Results for crystals that contain germanium: mean nearest-neighbour distance and density of states near the Fermi level

Listed here are mean nearest-neighbour distance and density of states near the Fermi level for 10 crystals that contain germanium. The values were obtained from calculations with PBEsol in Quantum ESPRESSO 7.5.

| crystal | structure | mean nearest-neighbour distance (Å) | DOS within 0.2 eV of the Fermi level (states/eV per atom) |
|---|---|---|---|
| Ti3Co3SiGe2 | P-6 | 2.396 | 0.765 |
| MgGeAs2 | P3m1 | 2.449 | 0.283 |
| TaSi2Ge2C | P3m1 | 2.186 | 0.345 |
| Ni2SiGe | Pmm2 | 2.340 | 0.309 |
| HfTi5Ge4 | P4/m | 2.590 | 0.809 |
| GeSn2C | P-4m2 | 2.349 | 0.179 |
| Pt2Ru2Si3Ge | Pm | 2.415 | 0.128 |
| Au2Ge | P6_3/mmc | 2.728 | 0.285 |
| TiTaSi2Ge2 | C2 | 2.572 | 0.292 |
| Si2Ge2C | R3m | 2.117 | 0.151 |

Au2Ge shows the largest mean nearest-neighbour distance of the table and Si2Ge2C the smallest. No clear relation between the mean nearest-neighbour distance and the density of states near the Fermi level is seen in this table. Although the mean nearest-neighbour distance is almost equal for HfTi5Ge4 (2.590 Å) and TiTaSi2Ge2 (2.572 Å), the density of states near the Fermi level differs clearly, at 0.809 states/eV per atom against 0.292 states/eV per atom.